## Crystals of space group R3m that contain palladium: Young's modulus, elastic constant C11, Poisson's ratio and elastic constant C44

The table below lists the Young's modulus, elastic constant C11, Poisson's ratio and elastic constant C44 of 9 crystals of space group R3m that contain palladium, all calculated with EAM in LAMMPS 22 Jul 2025.

<table>
<tr><th>crystal</th><th>Young's modulus (GPa)</th><th>C11 (GPa)</th><th>Poisson's ratio</th><th>C44 (GPa)</th></tr>
<tr><td>FeNi2Pd</td><td>140</td><td>239.8</td><td>0.34</td><td>46.61</td></tr>
<tr><td>CoNi3Pd4</td><td>145</td><td>252.0</td><td>0.35</td><td>47.58</td></tr>
<tr><td>FeCo2Pd2</td><td>151</td><td>273.0</td><td>0.35</td><td>49.94</td></tr>
<tr><td>Ni4PdPt2</td><td>153</td><td>255.7</td><td>0.35</td><td>53.62</td></tr>
<tr><td>Ni2PdPt</td><td>158</td><td>283.2</td><td>0.36</td><td>52.79</td></tr>
<tr><td>FeNiPdPt</td><td>152</td><td>280.0</td><td>0.36</td><td>50.85</td></tr>
<tr><td>Fe2Co2Pd</td><td>133</td><td>242.7</td><td>0.35</td><td>44.72</td></tr>
<tr><td>CoNi2Pd2</td><td>143</td><td>246.2</td><td>0.35</td><td>46.78</td></tr>
<tr><td>Co2NiPd2</td><td>154</td><td>266.1</td><td>0.35</td><td>50.13</td></tr>
</table>

Ni4PdPt2 tops the list for elastic constant C44 with 53.62 GPa, while Fe2Co2Pd comes last with 44.72 GPa. Where the Young's modulus is higher, the elastic constant C44 is mostly higher too. The tendency has exceptions, among them Ni2PdPt and Ni4PdPt2. Although the Young's modulus of Ni2PdPt is higher, at 158 GPa against 153 GPa, its elastic constant C44 is lower: 52.79 GPa against 53.62 GPa. The 3 crystals that contain platinum have a mean elastic constant C44 of 52.42 GPa, the others one of 47.63 GPa.